Below are 11 crystals of space group P6_3mc. Their maximum zone-centre phonon frequency without LO shift and mean nearest-neighbour distance were calculated using Stillinger-Weber as implemented in LAMMPS.

\begin{tabular}{lrr}
\hline
crystal & max. phonon at Γ, no LO shift (cm⁻¹) & mean nearest-neighbour distance (Å) \\
\hline
Zn2CdTe3 & 271 & 2.663 \\
Zn2HgTe3 & 271 & 2.662 \\
Hg3TeSe2 & 210 & 2.659 \\
ZnTe & 280 & 2.642 \\
Hg2SeS & 338 & 2.561 \\
Cd2SeS & 363 & 2.550 \\
Zn3Te2Se & 310 & 2.547 \\
ZnCdSe2 & 318 & 2.494 \\
Zn2SeS & 446 & 2.383 \\
Zn2HgS3 & 456 & 2.366 \\
ZnS & 474 & 2.340 \\
\hline
\end{tabular}

The mean nearest-neighbour distance generally runs against the maximum zone-centre phonon frequency without LO shift: where one is higher, the other is usually smaller. Not every pair fits. Hg2SeS has a maximum zone-centre phonon frequency without LO shift of 338 cm⁻¹ and Zn3Te2Se one of 310 cm⁻¹, yet the mean nearest-neighbour distance of Hg2SeS (2.561 Å) is larger than that of Zn3Te2Se (2.547 Å). In Zn2SeS 2.383 Å, Cd2SeS 2.550 Å, Hg2SeS 2.561 Å, where one element moves down its group, the mean nearest-neighbour distance goes up at every step.